Gallium-doped crystals: computed distance to the site's neighbours and change in volume per atom

For 15 gallium-doped crystals we compute the distance to the site's neighbours and change in volume per atom with MACE-MPA-0 in MACE. The table gives the values.

| crystal | crystal structure | defect | mean distance to neighbours (Å) | change in volume (%) |
|---|---|---|---|---|
| Nb3In | Pm-3n | Ga-doped, cell of 32 atoms | 2.872 | -1.061 |
| CuAuSnBi | P3m1 | Ga-doped, cell of 36 atoms | 2.778 | -0.769 |
| Mg5Hg3 | P6_3/mcm | Ga-doped, cell of 32 atoms | 3.037 | -0.539 |
| MgSiN2 | I-42d | Ga-doped, cell of 40 atoms | 2.025 | -0.355 |
| Ti4Al2CN | P-3m1 | Ga-doped, cell of 32 atoms | 2.933 | -0.155 |
| Zn3AlInO6 | R3m | Ga-doped, cell of 44 atoms | 1.907 | -0.040 |
| AlN | wurtzite | Ga-doped, cell of 72 atoms | 1.962 | 0.279 |
| Si9Ge | R3m | Ga-doped, cell of 40 atoms | 2.387 | 0.595 |
| SiC | P6_3mc | Ga-doped, cell of 48 atoms | 2.005 | 0.695 |
| MgZn2O3 | Cmc2_1 | Ga-doped, cell of 24 atoms | 1.905 | 0.733 |
| BeSiN2 | Pna2_1 | Ga-doped, cell of 64 atoms | 1.909 | 0.823 |
| MgZnO2 | C2/m | Ga-doped, cell of 24 atoms | 2.080 | 1.102 |
| MnAl2O4 | spinel | Ga-doped, cell of 28 atoms | 2.025 | 1.331 |
| VB2 | P6/mmm | Ga-doped, cell of 24 atoms | 1.919 | 4.727 |
| SiO2 | P3_221 | Ga-doped, cell of 27 atoms | 1.827 | 5.379 |

In most cases a larger change in volume per atom comes with a smaller distance to the site's neighbours. A case that does not fit is the comparison of Ga-doped MgZnO2 (change in volume per atom 1.102 %, distance to the site's neighbours 2.080 Å) with Ga-doped Zn3AlInO6 (change in volume per atom -0.040 %, distance to the site's neighbours 1.907 Å), where the larger change in volume per atom is accompanied by a larger distance to the site's neighbours. Among the crystals, Ga-doped SiO2 reaches the largest change in volume per atom with 5.379 %, while Ga-doped Nb3In shows the smallest change in volume per atom with -1.061 %.